### Table of minimum optical phonon frequency, bulk modulus and longitudinal speed of sound for crystals that contain hafnium

For 16 crystals that contain hafnium, the minimum optical phonon frequency, bulk modulus and longitudinal speed of sound were calculated with SevenNet-l3i5 in SevenNet and are given in the table.

| crystal | min. optical phonon at Γ (cm⁻¹) | bulk modulus (GPa) | longitudinal speed of sound (km/s) |
|---|---|---|---|
| HfNiO3 (R3c) | 127.3 | 175.4 | 5.710 |
| HfRuSi2 (Pmma) | 20.8 | 147.2 | 5.023 |
| ZrHfTi2N4 (C2/m) | 120.5 | 249.2 | 7.164 |
| ZrHf3Si8 (Amm2) | 94.0 | 129.4 | 5.598 |
| Hf2TaWO8 (Cmm2) | 65.6 | 211.0 | 5.801 |
| Hf3Ta3Al6C10 (P-3m1) | 32.3 | 211.6 | 6.413 |
| Hf2Ta3NbN6 (P-6m2) | 56.0 | 294.9 | 5.989 |
| SrHfAl2O6 (P4/mmm) | -210.3 | 188.2 | 7.102 |
| HfNbSi2O8 (P2) | 87.5 | 188.3 | 6.713 |
| HfNbO4 (P2_1/c) | 69.8 | 216.7 | 6.520 |
| Zr3Hf2O10 (C2/m) | 71.3 | 238.3 | 6.877 |
| HfSiO4 (Cmmm) | 162.0 | 242.3 | 7.550 |
| Hf2GeN4 (P2_1/m) | 75.2 | 124.8 | 4.811 |
| SrHf2PbO6 (P4/mmm) | -91.5 | 164.5 | 5.686 |
| ZrHf3TiN5 (Imm2) | 93.6 | 256.9 | 6.234 |
| Hf2TiRuO8 (P2) | 98.0 | 185.4 | 5.925 |

Longitudinal speed of sound ranges from 4.811 km/s for Hf2GeN4 to 7.550 km/s for HfSiO4. Where the bulk modulus is higher, the longitudinal speed of sound is mostly higher too. An exception: Hf2Ta3NbN6, with bulk modulus 294.9 GPa, has a longitudinal speed of sound of 5.989 km/s, while SrHfAl2O6, with bulk modulus 188.2 GPa, has 7.102 km/s. So Hf2Ta3NbN6 has the higher bulk modulus, but its longitudinal speed of sound is lower.

Negative entries in the phonon table denote imaginary frequencies. An imaginary frequency shows that the structure is not stable in this form.